For 9 crystals that contain cadmium we computed the band gap and effective electron mass with GLLB-SC in GPAW 26.7.0, and the results are collected in the table. We did not relax the structures with the same method. They had been relaxed with PBEsol before these calculations. The mean atomic mass is not a calculated property here. It is taken straight from the composition given by the formula.

| crystal | band gap (eV) | electron mass (mₑ) | mean atomic mass (u) |
|---|---|---|---|
| CdHgSnTe4 (I-4) | 0.5 | 0.1 | 134.59 |
| CdHgS2 (P-4m2) | 1.1 | 0.1 | 94.28 |
| Zn2Cd2Te2SeS (Amm2) | 1.2 | 0.1 | 90.23 |
| Zn3CdSe3S (R3m) | 2.2 | 0.1 | 72.19 |
| CdHgSnS4 (I-4) | 2.1 | 0.2 | 79.99 |
| Zn3CdS4 (P-43m) | 3.2 | 0.2 | 54.60 |
| Mg3CdSeS3 (Pmm2) | 3.9 | 0.3 | 45.06 |
| CdF2 (fluorite) | 6.2 | 0.5 | 50.14 |
| BaCdF4 (P4/mmm) | 7.6 | 0.6 | 54.29 |

The largest band gap belongs to BaCdF4 (7.6 eV), the smallest band gap to CdHgSnTe4 (0.5 eV). The mean atomic mass and the band gap broadly run against each other here. Where the mean atomic mass is higher, the band gap is mostly smaller. The tendency does not hold for BaCdF4 and Mg3CdSeS3. The mean atomic mass of BaCdF4 is higher, 54.29 u compared with 45.06 u, but its band gap, 7.6 eV, is larger than that of Mg3CdSeS3, 3.9 eV. Zn3CdS4 and BaCdF4 have almost the same mean atomic mass, 54.60 u and 54.29 u, but their band gap differs clearly, 3.2 eV against 7.6 eV.